The table below holds the outward shift of the neighbours, gap between filled and empty levels and defect formation energy of 9 point defects in crystals that contain tellurium. All values were calculated with PBEsol in the unnamed plane-wave code.

```
crystal        crystal structure                                                    defect  mean outward shift of neighbours (Å)  gap between filled and empty levels (eV)  defect formation energy (eV)
Zn5CdTe6                      Cm                Te vacancy (site 3 of 6), cell of 23 atoms                                 -0.03                                     1.106                           3.1
Bi3SbTe6                       –         Te vacancy (site 5 of 6), sheet, cell of 19 atoms                                 -0.08                                     0.418                           1.3
MgPbTeSe                     R3m                       Te-on-Mg antisite, cell of 28 atoms                                  0.18                                     0.349                           3.0
Zn2BeTeSe2                  P3m1                       Zn-on-Te antisite, cell of 24 atoms                                  0.05                                     0.178                           4.1
GeSnBi4Te4Se4                  –         Se vacancy (site 1 of 4), sheet, cell of 27 atoms                                 -0.12                                     0.163                           1.7
GeBi2Te4                       –  Bi-on-Te antisite (6-fold site), sheet, cell of 28 atoms                                 -0.01                                     0.000                           1.3
Al2TeC                       R3m                       Al-on-Te antisite, cell of 64 atoms                                 -0.16                                     0.000                           1.3
In2SnTe                    I-42d                       In-on-Sn antisite, cell of 32 atoms                                 -0.01                                     0.000                           0.7
CdHg3Te4                    Pmm2         Cd-on-Hg antisite (site 1 of 4), cell of 32 atoms                                 -0.01                                     0.000                          -0.5
```

As a tendency, crystals whose gap between filled and empty levels is larger also have a higher defect formation energy. A counterexample is the Te vacancy in Bi3SbTe6, whose gap between filled and empty levels of 0.418 eV is larger than the 0.178 eV of the Zn-on-Te antisite in Zn2BeTeSe2, while its defect formation energy, 1.3 eV, is lower than the 4.1 eV found for the Zn-on-Te antisite in Zn2BeTeSe2.

Energies are for neutral defects whose atoms are exchanged with the pure elements.